Below are calculated values of the maximum shift of a host atom and gap between filled and empty levels for 10 point defects in crystals that contain silicon. The method is PBE+D3(BJ), and the program is CP2K.

| crystal | crystal structure | defect | max. shift of a host atom (Å) | gap between filled and empty levels (eV) |
|---|---|---|---|---|
| SiGe3O8 | C2 | Ge interstitial, cell of 25 atoms | 1.673 | 2.44 |
| Li2CdSiO4 | C2/m | O vacancy (5-fold site), −2.4% biaxial strain in the (001) plane, cell of 23 atoms | 0.792 | 1.29 |
| SiGe5N8 | F-43m | O interstitial, cell of 29 atoms | 0.456 | 1.04 |
| SiGeO4 | C222_1 | O vacancy (site 2 of 2), cell of 23 atoms | 0.440 | 4.45 |
| SiC | Cmmm | F interstitial, cell of 29 atoms | 0.393 | 0.00 |
| Si3SnC4 | P-43m | Si-on-C antisite, cell of 32 atoms | 0.264 | 0.89 |
| Si5SnC6 | P3m1 | Si-on-Sn antisite, cell of 48 atoms | 0.242 | 1.28 |
| Ge2SiN4 | I-42d | Li interstitial, cell of 29 atoms | 0.235 | 0.00 |
| Si2GeSnO8 | Cmmm | Ge-on-Si antisite, cell of 24 atoms | 0.094 | 2.21 |
| SiO2 | Pbcn | O vacancy, cell of 23 atoms | 0.089 | 3.11 |

The maximum shift of a host atom ranges from 0.089 Å for the O vacancy in SiO2 to 1.673 Å for the Ge interstitial in SiGe3O8. Knowing the maximum shift of a host atom of a crystal here says little about its gap between filled and empty levels.